The following table contains calculated change in volume per atom and distance to the site's neighbours for 10 point defects in crystals that contain fluorine. The calculations were done with MACE-MPA-0 in MACE.

```
crystal,crystal structure,defect,change in volume (%),mean distance to neighbours (Å)
SrF2,fluorite,"Se-doped, cell of 24 atoms",8.397,2.83
CsLaNF,R3m,"C-doped, cell of 28 atoms",-0.189,2.52
LuF3,P-3m1,"Ca-doped, +1.2% biaxial strain in the (0001) plane, cell of 36 atoms",0.309,2.37
MnCoF4,Cmm2,"Cl-doped, cell of 24 atoms",3.425,2.35
CsCdF3,cubic perovskite,"Hg-doped, cell of 35 atoms",0.985,2.34
ZnF2,rutile,"25% Ag, +1.6% biaxial strain in the (001) plane",4.582,2.24
Li4NF,I4_1/a,"C-doped, cell of 48 atoms",2.487,2.16
TiNF,I4_1md,"Nb-doped, cell of 30 atoms",1.387,2.01
AlF3,ReO3 type,25% Zn,10.071,2.00
Rb2KCrF6,Fm-3m,"Co-doped, cell of 40 atoms",0.839,1.99
```

The distances to the site's neighbours show no clear dependence on the changes in volume per atom in this table.